Table of net spin moment per atom and density of states near the Fermi level for films with (110) faces

The table below lists the net spin moment per atom and density of states near the Fermi level of 9 films with (110) faces, all calculated with r2SCAN in the unnamed code. These runs start from structures that PBEsol had already relaxed.

```
crystal       crystal structure    film  net moment per atom (μB)  DOS within 0.2 eV of the Fermi level (states/eV per atom)
FeCo2Pt(110)               Pmmm   8.4 Å                     1.777                                                        0.8
MnCo2Si(110)            Heusler   5.9 Å                     1.363                                                        0.5
CoRu2Sn(110)            Heusler   4.3 Å                     1.217                                                        0.9
MnAl2Co(110)             P4/mmm   7.9 Å                     0.940                                                        0.5
CoNiCu(110)                I4mm   8.7 Å                     0.856                                                        0.8
Ni(110)                     fcc  18.4 Å                     0.728                                                        1.2
NiPd(110)                P4/mmm   5.6 Å                     0.637                                                        1.2
NdB6(110)                 Pm-3m   8.7 Å                     0.510                                                        0.5
Ta2CoRu(110)             P4/mmm   6.4 Å                     0.200                                                        0.6
```

Density of states near the Fermi level and net spin moment per atom don't follow each other in any obvious way here. 6 of the crystals contain cobalt. Their net spin moment per atom averages 1.059 μB, while the others come to 0.625 μB. FeCo2Pt(110) has the largest net spin moment per atom in the table at 1.777 μB, and Ta2CoRu(110) the smallest at 0.200 μB.